# Density of states near the Fermi level and substitution energy across vanadium-doped crystals

For 16 vanadium-doped crystals, the table gives density of states near the Fermi level and substitution energy. Everything in it was computed with r2SCAN in VASP.

```
crystal,crystal structure,defect,DOS within 0.4 eV of the Fermi level (states/eV per atom),substitution energy (eV)
TiIr3,Cu3Au type,"V-doped, cell of 32 atoms",0.7,0.9
Ti3Mn8Al,P3m1,"V-doped, cell of 36 atoms",1.1,0.6
Cr3Se4,P-1,"V-doped, cell of 28 atoms",0.3,-0.7
TaNb2Ru2W,P4mm,"V-doped, cell of 24 atoms",0.9,0.3
Nb3S4,P6_3/m,"V-doped, cell of 28 atoms",0.4,0.5
Ti3Cu,Cu3Au type,"V-doped, cell of 32 atoms",1.4,0.1
TaN,WC type,"V-doped, cell of 36 atoms",0.0,0.2
Mo,bcc,"V-doped, cell of 32 atoms",0.6,-0.5
ZrTi3N4,Pm-3m,"V-doped, cell of 32 atoms",0.4,1.0
ZrHfN2,P-3m1,"V-doped, cell of 32 atoms",0.3,2.2
TiMoC2,R-3m,"V-doped, cell of 28 atoms",0.3,-1.0
MoN,P6_3mc,"V-doped, cell of 32 atoms",0.4,-1.3
ZrAl,WC type,"V-doped, cell of 36 atoms",0.9,0.5
ZrTa2C3,P-3m1,"V-doped, cell of 24 atoms",0.3,1.9
HfTiC,Cmmm,"V-doped, cell of 24 atoms",0.5,0.4
ZrMo2,cubic Laves,"V-doped, cell of 24 atoms",0.6,1.6
```

There's no clear trend linking the substitution energy to the density of states near the Fermi level among these crystals. The highest substitution energy here belongs to V-doped ZrHfN2, at 2.2 eV. The lowest substitution energy belongs to V-doped MoN, at −1.3 eV. Note on the defects: they are neutral, and the reference for added or removed atoms is the pure elements.